Calculated elastic constant C12, mean nearest-neighbour distance and shear modulus for crystals of space group P3m1

I calculated the elastic constant C12, mean nearest-neighbour distance and shear modulus of 9 crystals of space group P3m1 with MACE-MPA-0. The program used was MACE. The results are collected in the table.

```
crystal,C12 (GPa),mean nearest-neighbour distance (Å),shear modulus (GPa)
VWN2,210.4,1.8720,20.06
Ti4W3MoC4N4,194.3,2.1621,72.90
AlBN2,152.9,1.6395,127.09
Ta4PtSnC4,131.6,2.1366,10.94
MnFe2Ni,122.2,2.4463,72.96
MnZnO2,94.4,2.0282,28.13
CoCuSbAs,86.5,2.4675,34.23
CuPdSnBi,72.2,2.6987,21.25
Mg2Zn2SeS3,45.8,2.4143,24.01
```

The highest shear modulus in the table belongs to AlBN2 (127.09 GPa). The lowest shear modulus belongs to Ta4PtSnC4 (10.94 GPa). The shear modulus does not show a clear connection to the elastic constant C12 here. The shear modulus of Ti4W3MoC4N4 (72.90 GPa) is almost equal to that of MnFe2Ni (72.96 GPa). Yet the elastic constant C12 differs clearly, with 194.3 GPa for Ti4W3MoC4N4 and 122.2 GPa for MnFe2Ni. I split the table into two groups. The 3 crystals that contain nitrogen have a mean shear modulus of 73.35 GPa. For the rest, the mean is 31.92 GPa.